For 12 crystals that contain tin, the maximum zone-centre phonon frequency without LO shift and volume per atom were calculated with WC in SIESTA and are given in the table.

```
crystal     structure  max. phonon at Γ, no LO shift (cm⁻¹)  volume per atom (Å³)
Mg2ZrSnO6      P4/mmm                                 862.2                 13.28
MgSnN2           P3m1                                 642.8                 14.45
Nb3V3Sn2          R32                                 237.3                 16.78
CoNiAu2Sn4       C2/m                                 237.3                 19.37
Ge2SnS3          Immm                                 224.8                 21.20
AlSn        NiAs type                                 333.4                 23.62
SnS         rock salt                                  78.0                 24.13
Sn2SeS         P4/mmm                                 100.1                 25.71
SiSn             Pmma                                 409.5                 27.15
ZnSnTeSe         P3m1                                 195.1                 32.89
SnPb             Pmma                                 167.4                 38.62
Cs2SnI6         Fm-3m                                 163.0                 40.91
```

A volume per atom of 40.91 Å³ is calculated for Cs2SnI6, the largest value in the table. The smallest, 13.28 Å³, belongs to Mg2ZrSnO6. Where the volume per atom is larger, the maximum zone-centre phonon frequency without LO shift is usually lower. An exception is SiSn: its volume per atom is larger than that of Ge2SnS3 (27.15 Å³ against 21.20 Å³), yet its maximum zone-centre phonon frequency without LO shift is higher (409.5 cm⁻¹ against 224.8 cm⁻¹).